The table below gives the mean nearest-neighbour distance, minimum optical phonon frequency, maximum zone-centre phonon frequency without LO shift and formation energy of 12 crystals of space group Amm2, which I calculated with PET-OMAD-S in UPET.

```
crystal	mean nearest-neighbour distance (Å)	min. optical phonon at Γ (cm⁻¹)	max. phonon at Γ, no LO shift (cm⁻¹)	formation energy (eV/atom)
PtPN3	1.70	172.5	1044.99	0.246
Ta2NbCN2	2.10	164.1	761.84	-0.986
HfTi3N2	2.09	95.7	620.19	-1.444
Zr3HfSi8	2.56	136.0	438.03	-0.740
ZrTi7Si8	2.60	-47.0	403.59	-0.613
Sr2Zr2P3Cl3	2.63	-50.6	400.00	-1.418
PdPtSi	2.44	44.4	383.86	-0.724
V2Si3Ge	2.54	176.3	383.18	-0.437
ScZrGa2Ge2	2.78	103.3	271.42	-0.640
Cs2HgGeCl6	2.76	34.5	218.73	-1.324
Zn3GaPt3Sn	2.60	29.3	216.77	-0.353
In4Sb3As	2.73	35.0	194.68	-0.092
```

I find the largest value of mean nearest-neighbour distance for ScZrGa2Ge2, 2.78 Å, and the smallest for PtPN3, 1.70 Å. As a rule, a larger mean nearest-neighbour distance goes with a lower maximum zone-centre phonon frequency without LO shift here, with some exceptions. ZrTi7Si8 goes against this. Its mean nearest-neighbour distance is larger than that of V2Si3Ge (2.60 Å against 2.54 Å), yet its maximum zone-centre phonon frequency without LO shift is higher (403.59 cm⁻¹ against 383.18 cm⁻¹).

Negative values in the phonon frequency table stand for imaginary frequencies. Where one appears, I take it to mean that the structure is unstable as given.